For 7 crystals of three elements, the volume per atom and formation energy given below were obtained from PBEsol calculations carried out in VASP 6.6.1.

```
crystal   structure  volume per atom (Å³)  formation energy (eV/atom)
K2LiTe3        Cmcm                34.270                      -0.743
Ta2NbAl6       C222                16.522                      -0.074
Pd7PtSi4       Pmm2                14.045                      -0.609
Zn6SeS5       P-4m2                19.737                      -0.785
GaIn2Sb3         Cm                32.546                      -0.077
Ag3ClF2      I4/mmm                16.496                      -0.712
GeSnTe2        P2/m                28.388                      -0.174
```

The largest volume per atom in the table belongs to K2LiTe3 (34.270 Å³), the smallest volume per atom to Pd7PtSi4 (14.045 Å³). Formation energy and volume per atom do not appear to be related in any clear way here.